### Calculated Young's modulus and transverse speed of sound of crystals of four elements

This table summarises the Young's modulus and transverse speed of sound of 11 crystals of four elements. The values are not measured but were calculated with MACE-MPA-0 in MACE.

| crystal | Young's modulus (GPa) | transverse speed of sound (km/s) |
|---|---|---|
| LiY3Se2S3 (P-62m) | 14.4 | 1.35 |
| CsPbBr2Cl (P4/mmm) | 22.4 | 1.41 |
| NaAgGeS3 (P2_1) | 26.7 | 1.70 |
| CdHgTeS (R3m) | 35.3 | 1.46 |
| ZnCd2Hg3Te6 (P1) | 36.7 | 1.46 |
| Zn3CdHg2Se6 (Cm) | 44.8 | 1.66 |
| CaIrSO2 (P4/mmm) | 130.6 | 2.76 |
| MnCd2Re5Ge4 (Cmmm) | 147.8 | 2.21 |
| Ti3Ta2CuPt4 (P4mm) | 198.6 | 2.28 |
| ZrTiPb2O6 (P4/mmm) | 204.6 | 3.17 |
| TiCrCN (Pmmm) | 293.3 | 4.46 |

Crystals with a higher transverse speed of sound tend, on the whole, to have a higher Young's modulus as well. NaAgGeS3 departs from this trend. Its transverse speed of sound is higher than that of ZnCd2Hg3Te6 (1.70 km/s against 1.46 km/s), yet its Young's modulus is lower (26.7 GPa against 36.7 GPa). Separating out the 3 crystals that contain titanium gives a mean Young's modulus of 232.2 GPa for this group and 57.3 GPa for the others. At the extremes of the table are TiCrCN, whose Young's modulus of 293.3 GPa is the highest Young's modulus listed, and LiY3Se2S3, whose Young's modulus of 14.4 GPa is the lowest Young's modulus.